### Computed Poisson's ratio, transverse speed of sound and Young's modulus, crystals of space group Pm-3m

The table below gives calculated Poisson's ratio, transverse speed of sound and Young's modulus for 14 crystals of space group Pm-3m, obtained with PBE as implemented in VASP.

| crystal | Poisson's ratio | transverse speed of sound (km/s) | Young's modulus (GPa) |
|---|---|---|---|
| Pb4TeS3 | 0.257 | 1.923 | 68.92 |
| Ni3PbC | 0.387 | 1.926 | 109.18 |
| Zn4Se3S | 0.299 | 2.424 | 89.85 |
| Ta4Si3C | 0.291 | 2.864 | 230.68 |
| Na8SeS3 | 0.237 | 2.909 | 42.64 |
| Li8Se3S | 0.188 | 3.285 | 66.27 |
| Hf3NbN4 | 0.272 | 3.478 | 381.98 |
| Zr3HfN4 | 0.253 | 4.146 | 378.13 |
| TcN | 0.285 | 4.399 | 423.01 |
| Zr3NbN4 | 0.263 | 4.458 | 373.48 |
| NbO | 0.243 | 4.591 | 375.21 |
| Sc3GaC | 0.169 | 4.632 | 200.30 |
| Nb4C3N | 0.234 | 4.997 | 484.13 |
| Ti3NbN4 | 0.228 | 5.567 | 465.37 |

In most cases, the entries with a higher Young's modulus are also those with a higher transverse speed of sound. The trend does not hold for Hf3NbN4 and Sc3GaC. Although Hf3NbN4 has the higher Young's modulus of the two (381.98 GPa versus 200.30 GPa), its transverse speed of sound of 3.478 km/s is lower than that of Sc3GaC (4.632 km/s). Ni3PbC and Na8SeS3 also run against the trend. At 109.18 GPa, the Young's modulus of Ni3PbC is higher than that of Na8SeS3, which is 42.64 GPa. Even so, Ni3PbC has the lower transverse speed of sound: 1.926 km/s, compared with 2.909 km/s for Na8SeS3. Along Ti3NbN4 465.37 GPa, Zr3NbN4 373.48 GPa, Hf3NbN4 381.98 GPa, where one element is swapped for its heavier group neighbour at each step, the Young's modulus does not follow a single direction. The values of Young's modulus span from 42.64 GPa (Na8SeS3) up to 484.13 GPa (Nb4C3N).